This entry collects density and volume per atom for 12 crystals that contain titanium. The values come from PBE calculations carried out in Quantum ESPRESSO. No calculation is needed for the mean atomic mass, which is determined by the formula.

| crystal | structure | density (g/cm³) | volume per atom (Å³) | mean atomic mass (u) |
|---|---|---|---|---|
| TiSn2O6 | C222 | 3.1 | 22.33 | 42.36 |
| Hf2TiSi3C6 | P31m | 6.1 | 12.80 | 46.76 |
| TiWMoC2 | R3m | 10.0 | 11.72 | 70.34 |
| TiWN2 | Imm2 | 10.9 | 9.92 | 64.93 |
| ZrHfTi2Si4 | Pm | 6.1 | 16.27 | 59.72 |
| Ti4AlN3 | P6_3/mmc | 4.8 | 11.38 | 32.56 |
| Sr2TiSnO6 | R-3m | 5.6 | 13.03 | 43.78 |
| TiTaNb4N6 | P3m1 | 8.8 | 10.76 | 57.04 |
| Hf2TiGeO8 | Pmmm | 7.3 | 11.54 | 50.46 |
| Zr3TiNb2N6 | Pm | 7.3 | 11.28 | 49.28 |
| TiAlCoIr | Pmmm | 10.0 | 13.57 | 81.50 |
| HfTiSi4 | F222 | 6.1 | 15.28 | 56.45 |

On the whole, the mean atomic mass tends to be higher where the density is higher. The tendency does not hold for Hf2TiGeO8 and ZrHfTi2Si4. Although Hf2TiGeO8 has a higher density (7.3 g/cm³, against 6.1 g/cm³ for ZrHfTi2Si4), its mean atomic mass of 50.46 u is lower than the 59.72 u of ZrHfTi2Si4.

Density is mean atomic mass over volume per atom. For ZrHfTi2Si4 the volume per atom is 16.27 Å³ and for Hf2TiGeO8 it is 11.54 Å³, and this difference outweighs the heavier atoms of ZrHfTi2Si4, which is why ZrHfTi2Si4 is the less dense of the pair. Splitting the table, the 3 crystals that contain oxygen give a mean density of 5.3 g/cm³, while the others give 7.8 g/cm³.